## Point defects in crystals that contain phosphorus: change in volume per atom and distance to the site's neighbours

The table below lists the change in volume per atom and distance to the site's neighbours of 9 point defects in crystals that contain phosphorus, all calculated with PET-OMAD-S in UPET.

| crystal | crystal structure | defect | change in volume (%) | mean distance to neighbours (Å) |
|---|---|---|---|---|
| AlGa4As4P | R3m | Sn-doped, cell of 30 atoms | 1.780 | 2.5611 |
| Ta4As3P | C2 | Ge-doped, cell of 32 atoms | 0.099 | 2.6001 |
| Al3GaP4 | Cc | 12.5% C | −6.028 | 2.0156 |
| Sr2Cu6P5 | I4/mmm | 10% As | 1.431 | 2.5043 |
| Al5AsP4 | I-4 | Ge-doped, cell of 40 atoms | 0.360 | 2.4177 |
| Ga3AsP2 | Cm | 8.33% Hg | 1.624 | 2.4945 |
| Ti2Pb2P3F3 | Pmmm | C-doped, cell of 30 atoms | −1.832 | 1.9863 |
| ZnSnP2 | I-42d | 10% Te | 2.344 | 2.7616 |
| TiWPC | R3m | Cl-doped, cell of 28 atoms | 0.989 | 2.6583 |

There is a general tendency in the table for a larger change in volume per atom to go along with a larger distance to the site's neighbours. One exception is Ga3AsP2 with 8.33% Hg. Its change in volume per atom of 1.624 % is larger than the 0.099 % of Ge-doped Ta4As3P, but its distance to the site's neighbours, at 2.4945 Å, is smaller than that of Ge-doped Ta4As3P, at 2.6001 Å. No crystal here exceeds ZnSnP2 with 10% Te in change in volume per atom, which reaches 2.344 %, and none falls below Al3GaP4 with 12.5% C, at −6.028 %.